Calculated Fermi velocity and density of states near the Fermi level of crystals that contain indium

The table below lists the Fermi velocity and density of states near the Fermi level of 10 crystals that contain indium. All values were calculated with r2SCAN in the unnamed code. It should be mentioned that the crystal structures were taken from an earlier relaxation with PBEsol.

```
crystal                mean Fermi velocity (×10⁵ m/s)  DOS within 0.2 eV of the Fermi level (states/eV per atom)
InCuO2 (R3m)                                    1.855                                                       0.35
Ti2InCu (I4/mmm)                                3.588                                                       1.16
InRh (CsCl type)                                4.064                                                       0.51
In2CoNi (P4/mmm)                                6.119                                                       0.42
SrIn2Ag (P4/mmm)                                7.571                                                       0.33
In3Ni (Immm)                                    9.046                                                       0.41
InAuPd (half-Heusler)                          10.179                                                       0.41
In2NiAg (Heusler)                              10.958                                                       0.25
InAgAu (half-Heusler)                          11.682                                                       0.37
InSn (CsCl type)                               13.987                                                       0.49
```

If we compare density of states near the Fermi level and Fermi velocity, no consistent pattern emerges in this set. Among these crystals, the density of states near the Fermi level is highest for Ti2InCu and lowest for In2NiAg, with values of 1.16 states/eV per atom and 0.25 states/eV per atom respectively.